The table lists 13 crystals that contain oxygen with their band gap and refractive index. We calculate all values with PBEsol in the unnamed code. Not every crystal here is known to be makeable. These calculations do not settle that, and some crystals exist only on paper.

| crystal | structure | band gap (eV) | long-wavelength refractive index |
|---|---|---|---|
| YHO2 | Pmn2_1 | 4.947 | 1.9 |
| ZrSi3Ge2O12 | P1 | 4.293 | 1.7 |
| Sr2Nb2O7 | C2/m | 4.021 | 1.9 |
| ZnSiO3 | R-3 | 3.901 | 2.0 |
| ZnSiO3 | R3c | 3.724 | 2.0 |
| SrAs2O6 | P-31m | 3.618 | 1.9 |
| YNbO4 | C2/m | 3.372 | 2.1 |
| HfSiO4 | I4_1md | 3.283 | 2.1 |
| LaLuAl2O6 | P4/mmm | 3.192 | 2.2 |
| LaCO | C2/m | 2.895 | 2.2 |
| ZrHfPb2O6 | P4/mmm | 2.355 | 2.6 |
| Ba4SrO5 | I4/m | 1.984 | 2.1 |
| GaInO3 | P6_3/mmc | 1.511 | 2.1 |

The table shows a trend. The band gap is usually smaller in crystals whose refractive index is higher. An exception is LaLuAl2O6 against Ba4SrO5: LaLuAl2O6 has the higher refractive index of the two (2.2 against 2.1), yet its band gap of 3.192 eV is larger than that of Ba4SrO5 (1.984 eV). Another exception comes from LaCO and GaInO3. The refractive index of LaCO is 2.2, and that of GaInO3 is 2.1. So LaCO has the higher refractive index. Still, its band gap of 2.895 eV is larger than the 1.511 eV of GaInO3. The band gap ranges from 1.511 eV for GaInO3 to 4.947 eV for YHO2.